# Point defects in crystals that contain cadmium: maximum shift of a host atom and outward shift of the neighbours

Here we compare 12 point defects in crystals that contain cadmium by their maximum shift of a host atom and outward shift of the neighbours. All values come from calculations with MACE-MPA-0 in MACE 0.3.16.

\begin{tabular}{lrrrr}
\hline
crystal & crystal structure & defect & max. shift of a host atom (Å) & mean outward shift of neighbours (Å) \\
\hline
Be3CdHgSe5 & Imm2 & Se vacancy (site 5 of 5), cell of 49 atoms & 0.8 & 0.65 \\
ZnIn4CdO8 & F-43m & In vacancy, cell of 27 atoms & 0.2 & 0.19 \\
CdS & I4/mmm & Cd vacancy, +3\% biaxial strain in the (001) plane, cell of 31 atoms & 0.2 & 0.16 \\
ScInCdO4 & R3m & Cd vacancy, cell of 27 atoms & 0.1 & 0.08 \\
Zn3Cd3SeS5 & P3m1 & S vacancy (site 3 of 5), cell of 35 atoms & 0.7 & 0.06 \\
Mg3Cd3Te5Se & P3m1 & Cd-on-Te antisite (site 1 of 5), cell of 36 atoms & 0.2 & 0.02 \\
Cd5Hg2Te6Se & Imm2 & Cd-on-Hg antisite, cell of 28 atoms & 0.0 & -0.01 \\
CdSb2O6 & P-31m & O vacancy, cell of 26 atoms & 0.2 & -0.03 \\
In2CdO4 & spinel & O vacancy, cell of 27 atoms & 0.5 & -0.09 \\
Cd6TeSe4S & P3m1 & Cd vacancy (site 6 of 6), cell of 35 atoms & 0.2 & -0.11 \\
Mg2Cd2TeSe3 & P3m1 & Cd vacancy (next to 4 Se), cell of 31 atoms & 0.2 & -0.17 \\
Cd2TeSe & P3m1 & Cd vacancy (site 2 of 6), cell of 35 atoms & 0.3 & -0.27 \\
\hline
\end{tabular}

Across the table, the outward shift of the neighbours and the maximum shift of a host atom vary without any evident connection. Of all entries, the Se vacancy in Be3CdHgSe5 has the largest outward shift of the neighbours, at 0.65 Å, and the Cd vacancy in Cd2TeSe the smallest outward shift of the neighbours, at -0.27 Å. The 5 crystals that contain tellurium have a mean outward shift of the neighbours of -0.11 Å, the others a mean of 0.15 Å.